# Calculated density, lattice parameter a and lattice parameter b of crystals of space group Pmmm that contain chlorine

For 12 crystals of space group Pmmm that contain chlorine, the density, lattice parameter a and lattice parameter b given below were obtained from PET-MAD-S 1.6 calculations carried out in UPET.

| crystal | density (g/cm³) | a (Å) | b (Å) |
|---|---|---|---|
| CsPbIBrCl | 4.505 | 5.64 | 5.9607 |
| Cs2Pb2Br3Cl3 | 4.348 | 5.66 | 5.9592 |
| RbPbIBrCl | 4.191 | 5.60 | 5.9256 |
| KPbIBrCl | 3.857 | 5.58 | 5.9022 |
| CsPbICl2 | 4.332 | 4.57 | 5.5785 |
| Y2PBrCl2 | 3.559 | 5.43 | 5.5559 |
| Y2PICl2 | 3.834 | 5.57 | 5.5499 |
| Y2PCl2F | 3.262 | 4.93 | 5.5393 |
| CsSnI2Cl | 4.247 | 4.60 | 5.4733 |
| Sc2PBr2Cl | 3.528 | 5.15 | 5.3725 |
| CsCdI2Cl | 4.753 | 4.40 | 5.2187 |
| Sn2NClF4 | 3.763 | 4.01 | 4.7427 |

Lattice parameter b and lattice parameter a are positively correlated in this set: crystals whose lattice parameter b is larger mostly have a larger lattice parameter a. CsPbICl2 and Sc2PBr2Cl run counter to this tendency. With 5.5785 Å, CsPbICl2 has a larger lattice parameter b than Sc2PBr2Cl with 5.3725 Å, but a smaller lattice parameter a: 4.57 Å compared with 5.15 Å. For the crystals that contain bromine, 6 in number, the lattice parameter a averages 5.51 Å. The others average 4.68 Å.